Grüneisen parameter, bulk modulus and minimum optical phonon frequency across crystals that contain nickel

Here are Grüneisen parameter, bulk modulus and minimum optical phonon frequency for 15 crystals that contain nickel. All values come from PET-OMAD-S calculations run in UPET 0.3.1.

```
crystal	Grüneisen parameter at 300 K	bulk modulus (GPa)	min. optical phonon at Γ (cm⁻¹)
ZnNiAu2 (P4/mmm)	2.30	159.46	76.5
NiCu2 (fluorite)	0.84	133.97	187.6
Ga3Ni2 (P-3m1)	2.00	128.51	119.5
Co3NiSi4 (R3)	1.87	222.21	179.9
Ni3Pb (Cu3Au type)	2.00	161.55	106.2
MgNiBi (half-Heusler)	1.52	71.82	157.5
HfNiSi (half-Heusler)	1.43	157.26	241.7
AlNi (R-3m)	1.82	137.15	189.9
YNi2 (cubic Laves)	1.99	121.89	126.8
TiNiRuSi2 (I-4m2)	1.86	181.17	131.2
Ni3Pb2Se2 (R-3m)	2.14	62.34	45.5
MgNiSb (half-Heusler)	1.71	88.27	181.6
NiRu2Mo (P-6m2)	2.21	273.59	103.5
NiIr3 (P-6m2)	2.49	330.53	87.7
NiB (Pnma)	1.84	270.83	178.0
```

The Grüneisen parameter of NiIr3 is largest in the table at 2.49, while that of NiCu2 is smallest at 0.84. Grüneisen parameter and minimum optical phonon frequency tend to move in opposite directions here: where the Grüneisen parameter is larger, the minimum optical phonon frequency is mostly lower.

Co3NiSi4 and MgNiBi don't fit this. The Grüneisen parameter of Co3NiSi4 is larger (1.87 vs. 1.52), but its minimum optical phonon frequency of 179.9 cm⁻¹ is higher than the 157.5 cm⁻¹ of MgNiBi. Same story for NiIr3 versus Ni3Pb2Se2. The Grüneisen parameter of NiIr3 is larger, 2.49 compared with 2.14, but its minimum optical phonon frequency is higher, at 87.7 cm⁻¹ against 45.5 cm⁻¹ for Ni3Pb2Se2.